### Crystals that contain tin compared by minimum direct gap, formation energy and mean nearest-neighbour distance

The table below lists 9 crystals that contain tin with their minimum direct gap, formation energy and mean nearest-neighbour distance, all of them calculated with HSE06 in the unnamed code.

```
crystal,structure,minimum direct gap (eV),formation energy (eV/atom),mean nearest-neighbour distance (Å)
CaSnO3,R-3,5.145,-2.30,2.098
Sr2SnO4,Cmce,4.813,-2.43,2.152
Ba2Sn3O8,C2/m,4.441,-2.11,2.137
Ba2ZrSnO6,P4/mmm,4.369,-2.84,2.237
TiSnO4,I4_1md,3.476,-2.40,1.963
SnPb3O4,I4mm,2.629,-1.11,2.239
CaCu2SnSe3S,Cm,1.605,-0.80,2.454
SnPb3Te4,C2/m,0.877,-0.42,3.214
CdSn4Se5,I4/m,0.528,-0.43,2.873
```

Looking across the table, a larger mean nearest-neighbour distance tends to come with a smaller minimum direct gap. The tendency does not hold for every pair. Sr2SnO4 has the larger mean nearest-neighbour distance (2.152 Å against 1.963 Å for TiSnO4), yet its minimum direct gap of 4.813 eV is larger than that of TiSnO4, at 3.476 eV.